Calculated density and mean nearest-neighbour distance of crystals with the antifluorite structure

We calculated the density and mean nearest-neighbour distance of 15 crystals with the antifluorite structure with SevenNet-l3i5, using SevenNet 0.13.0, and collected the results in this table. Unlike the other columns, the mean atomic mass is simply worked out from each formula.

| crystal | density (g/cm³) | mean atomic mass (u) | mean nearest-neighbour distance (Å) |
|---|---|---|---|
| Ni2P | 6.8 | 49 | 2.2764 |
| In2Pt | 10.3 | 142 | 2.8075 |
| Ir2P | 15.8 | 138 | 2.4228 |
| Cu2Se | 7.0 | 69 | 2.5160 |
| Li2O | 2.0 | 10 | 2.0148 |
| Cu2O | 6.8 | 48 | 2.2500 |
| Rh2P | 9.1 | 79 | 2.4086 |
| Li2Se | 2.8 | 31 | 2.6250 |
| Be2Si | 2.1 | 15 | 2.2875 |
| Mg2Sn | 3.5 | 56 | 2.9502 |
| Fe2P | 6.6 | 48 | 2.2700 |
| Rb2Se | 3.1 | 83 | 3.5181 |
| V2Ni | 6.2 | 54 | 2.4019 |
| Rb2Te | 3.1 | 100 | 3.7261 |
| Al2Au | 7.5 | 84 | 2.6253 |

In most cases, the crystals with a larger mean nearest-neighbour distance also show a higher mean atomic mass. Mg2Sn and Ir2P go against the trend. With 2.9502 Å against 2.4228 Å, Mg2Sn has the larger mean nearest-neighbour distance, yet its mean atomic mass of 56 u is lower than the 138 u of Ir2P. The mean nearest-neighbour distance ranges from 2.0148 Å for Li2O up to 3.7261 Å for Rb2Te. With a mean nearest-neighbour distance of 2.6250 Å for Li2Se and 2.6253 Å for Al2Au, the two are almost level, yet their values of mean atomic mass differ clearly, at 31 u and 84 u.